The table lists the distance to the site's neighbours, maximum gap near the Fermi level and maximum atomic spin moment of 9 mercury-doped crystals. All values were calculated with PBEsol in VASP.

\begin{tabular}{lrrrrr}
\hline
crystal & crystal structure & defect & mean distance to neighbours (Å) & max. gap near the Fermi level (eV) & max. spin moment of an atom (μB) \\
\hline
BN & wurtzite & Hg-doped, cell of 36 atoms & 2.00 & 4.102 & 0.15 \\
MgAl2O4 & R3m & Hg-doped, cell of 28 atoms & 2.15 & 2.600 & 0.22 \\
AlInCdO4 & R3m & Hg-doped, +1.5\% biaxial strain in the (0001) plane, cell of 28 atoms & 2.30 & 0.611 & 0.15 \\
Al2GaN3 & P3m1 & Hg-doped, cell of 24 atoms & 2.19 & 1.611 & 0.20 \\
Ag2BrCl & R-3m & Hg-doped, cell of 28 atoms & 3.00 & 0.857 & 0.26 \\
AlInCu2O4 & R-3m & Hg-doped, cell of 32 atoms & 2.26 & 0.446 & 0.09 \\
AlGaO3 & – & Hg-doped, sheet, cell of 35 atoms & 2.18 & 1.715 & 0.13 \\
AlGa2InO6 & R3 & Hg-doped, cell of 40 atoms & 2.29 & 2.019 & 0.15 \\
ScIn3O6 & R3 & Hg-doped, cell of 40 atoms & 2.30 & 1.448 & 0.15 \\
\hline
\end{tabular}

The distance to the site's neighbours and the maximum gap near the Fermi level tend to move in opposite directions. A crystal with a larger distance to the site's neighbours usually has a smaller maximum gap near the Fermi level. Hg-doped ScIn3O6 and Hg-doped AlInCu2O4 go against this trend. The distance to the site's neighbours of Hg-doped ScIn3O6 is larger (2.30 Å against 2.26 Å). But its maximum gap near the Fermi level is larger (1.448 eV against 0.446 eV).

4 crystals in the table contain indium. Their mean maximum gap near the Fermi level is 1.131 eV. The other crystals have a mean maximum gap near the Fermi level of 2.177 eV. For distance to the site's neighbours, Hg-doped AlInCu2O4 and Hg-doped AlGa2InO6 are almost equal (2.26 Å and 2.29 Å). For maximum gap near the Fermi level, they are clearly apart (0.446 eV and 2.019 eV).